Crystals of space group R3m, effective hole mass, effective electron mass and band gap

Values for effective hole mass, effective electron mass and band gap of 12 crystals of space group R3m come from TPSS calculations run in VASP. Relaxation was done separately, with PBEsol. The mean atomic mass is not a computed result, it follows from the formula. Not all of these crystals are known to be makeable, and some exist only as calculations. These results don't settle that.

| crystal | hole mass (mₑ) | electron mass (mₑ) | mean atomic mass (u) | band gap (eV) |
|---|---|---|---|---|
| Cd4Te3Se | 0.18 | 0.08 | 113.93 | 0.601 |
| Cd5Te4Se | 0.19 | 0.08 | 115.14 | 0.643 |
| Cd5Te4S | 0.19 | 0.09 | 110.45 | 0.557 |
| Mg3Hg2SeS4 | 0.25 | 0.12 | 68.13 | 0.405 |
| Mg3Cd2Te2Se3 | 0.35 | 0.15 | 78.98 | 0.779 |
| MgZn2In2O6 | 1.27 | 0.20 | 43.70 | 1.035 |
| Mg4Te3Se | 0.49 | 0.22 | 69.87 | 2.244 |
| InBSbP | 0.16 | 0.31 | 69.59 | 0.460 |
| Si3Sn2C5 | 0.51 | 0.32 | 38.17 | 0.624 |
| Al7SbAs5P | 0.30 | 0.33 | 51.16 | 0.418 |
| Al3In2P5 | 0.33 | 0.35 | 46.55 | 1.155 |
| Sr3VMnO8 | 3.50 | 1.87 | 38.21 | 1.496 |

A larger effective electron mass usually goes with a lower mean atomic mass. One exception is Mg4Te3Se. Its effective electron mass is larger than that of Mg3Hg2SeS4 (0.22 mₑ vs 0.12 mₑ), but its mean atomic mass is higher (69.87 u vs 68.13 u).